For 12 films with (001) faces, the following table gives the mean nearest-neighbour distance and surface energy. All values were calculated with SevenNet-0, using SevenNet 0.13.0.

```
crystal       crystal structure    film  mean nearest-neighbour distance (Å)  surface energy (J/m²)
Ta(001)                     bcc  16.4 Å                               2.8441                  2.670
AuSn4(001)                 Ccce  10.0 Å                               2.8097                  0.233
TiSi2(001)                 Cmcm   3.6 Å                               2.4988                  1.655
TiSi(001)                  Pnma   7.4 Å                               2.4666                  2.024
Ni(001)                     fcc  14.1 Å                               2.4655                  1.947
Al9Rh2(001)              P2_1/c   4.3 Å                               2.4334                  1.292
CdO(001)              rock salt  16.5 Å                               2.3794                  0.513
Co(001)                   Fd-3m   7.6 Å                               2.3289                  2.234
TiC(001)              rock salt   4.3 Å                               2.0961                  1.894
HfO2(001)                P2_1/c  10.5 Å                               2.0021                  1.394
Ti2AlO5(001)               Cmcm  14.5 Å                               1.8686                  0.859
MgSiO3(001)                C2/m  16.5 Å                               1.7067                  1.433
```

Knowing the surface energy of a crystal in this table tells us little about its mean nearest-neighbour distance. Averaged over the 4 crystals that contain oxygen, the surface energy is 1.050 J/m². Over the remaining crystals it is 1.744 J/m².